Crystals that contain oxygen and their calculated minimum optical phonon frequency, band gap and mean nearest-neighbour distance

The table below lists the minimum optical phonon frequency, band gap and mean nearest-neighbour distance of 7 crystals that contain oxygen, all of which were calculated with MS2 in VASP.

| crystal | structure | min. optical phonon at Γ (cm⁻¹) | band gap (eV) | mean nearest-neighbour distance (Å) |
|---|---|---|---|---|
| SiO2 | rutile | 226 | 6.184 | 1.76 |
| GeSnO4 | Cmmm | 123 | 1.299 | 1.94 |
| ZrHfO4 | P-4m2 | 79 | 4.611 | 2.06 |
| SnO2 | rutile | 110 | 1.393 | 2.06 |
| HfSnO4 | Cmmm | 119 | 2.732 | 2.07 |
| LaLuO3 | R-3c | -113 | 4.177 | 2.22 |
| La2O3 | P-3m1 | 101 | 4.009 | 2.43 |

The minimum optical phonon frequency of SiO2, 226 cm⁻¹, is the highest in the set, whereas that of LaLuO3, -113 cm⁻¹, is the lowest. Crystals with a higher minimum optical phonon frequency tend to have a smaller mean nearest-neighbour distance, although the trend is not strict. An exception to the trend appears when HfSnO4 is compared with ZrHfO4. The minimum optical phonon frequency of HfSnO4, 119 cm⁻¹, is higher than that of ZrHfO4, 79 cm⁻¹, and still its mean nearest-neighbour distance is larger, 2.07 Å against 2.06 Å. In the table of phonon frequencies that follows, a negative entry stands for an imaginary frequency. Where such a value occurs, the structure is not stable in the form in which it was computed.